### Results for crystals that contain indium: density and volume per atom

This table holds calculated density and volume per atom for 18 crystals that contain indium. The calculations were done in SevenNet 0.13.0 at the SevenNet-l3i5 level. The mean atomic mass is given by the formula of each crystal and was not computed.

```
crystal              structure  mean atomic mass (u)  density (g/cm³)  volume per atom (Å³)
YScGaInN4                 P2/m                 46.80             6.24                 12.45
GaIn2As2N                 Imm2                 77.20             5.89                 21.78
Rb2KInF6                 Fm-3m                 43.88             3.62                 20.15
AlInO3        cubic perovskite                 37.96             6.14                 10.27
Sc2InN3                  I-4m2                 41.13             4.53                 15.08
AlGaIn2N4                  R3m                 47.80             5.84                 13.59
ScAlIn2O6               P4/mmm                 39.76             5.56                 11.88
Zn2GaInO5             P6_3/mmc                 43.92             5.95                 12.25
InAg2BS4                   I-4                 58.70             4.68                 20.83
Al2InAs3                  P3m1                 65.59             4.25                 25.62
ZrIn2S2N2                P-6m2                 59.00             5.43                 18.05
Sc3GaIn2N6                C2/m                 43.19             6.09                 11.77
In2Pt10SeC                Pmmm                162.24            16.65                 16.18
Ca2In2O5                  Ima2                 43.31             4.90                 14.67
In2SbAs                   P4mm                106.58             6.45                 27.42
InBN2                     Pmmn                 38.41             5.37                 11.88
Sc2AlGaIn2N6                Cm                 41.69             5.02                 13.78
GaIn2As2P                 P3m1                 80.03             4.99                 26.63
```

The volume per atom ranges from 10.27 Å³ for AlInO3 to 27.42 Å³ for In2SbAs. In most cases, the crystals with a larger volume per atom are also those with a higher mean atomic mass. One exception is Sc2InN3. Its volume per atom is larger than that of Zn2GaInO5 (15.08 Å³ against 12.25 Å³), and still its mean atomic mass, at 41.13 u, is lower than that of Zn2GaInO5, at 43.92 u. Likewise, Al2InAs3 does not follow the tendency when set beside In2Pt10SeC. Although Al2InAs3 has a larger volume per atom than In2Pt10SeC (25.62 Å³ and 16.18 Å³), its mean atomic mass is lower, at 65.59 u against 162.24 u for In2Pt10SeC. The mean volume per atom is 25.36 Å³ for the 4 crystals that contain arsenic and 14.49 Å³ for all others.